## Crystals of space group Amm2: density of states near the Fermi level and density

Each of the 7 crystals of space group Amm2 in this table has its density of states near the Fermi level and density given, calculated with PBEsol in VASP.

| crystal | DOS within 0.2 eV of the Fermi level (states/eV per atom) | density (g/cm³) |
|---|---|---|
| Fe2Ni2Pd3Pt | 0.8 | 11.865 |
| TaW2MoP4 | 0.4 | 10.979 |
| Pt3Ru7 | 1.0 | 15.538 |
| Ca2GaGe | 0.3 | 3.733 |
| La2Hg3Pt3 | 0.5 | 13.745 |
| Ca2GaAg | 0.8 | 4.160 |
| CoRu7 | 0.9 | 12.288 |

The density ranges from 3.733 g/cm³ for Ca2GaGe up to 15.538 g/cm³ for Pt3Ru7. Crystals with a higher density mostly have a higher density of states near the Fermi level too. Compare La2Hg3Pt3 and Fe2Ni2Pd3Pt. The density of La2Hg3Pt3 is higher, 13.745 g/cm³ against 11.865 g/cm³, but its density of states near the Fermi level is lower: 0.5 states/eV per atom against 0.8 states/eV per atom. If we group by whether the crystals contain platinum, the 3 that do average 13.716 g/cm³ in density, and the others 7.790 g/cm³.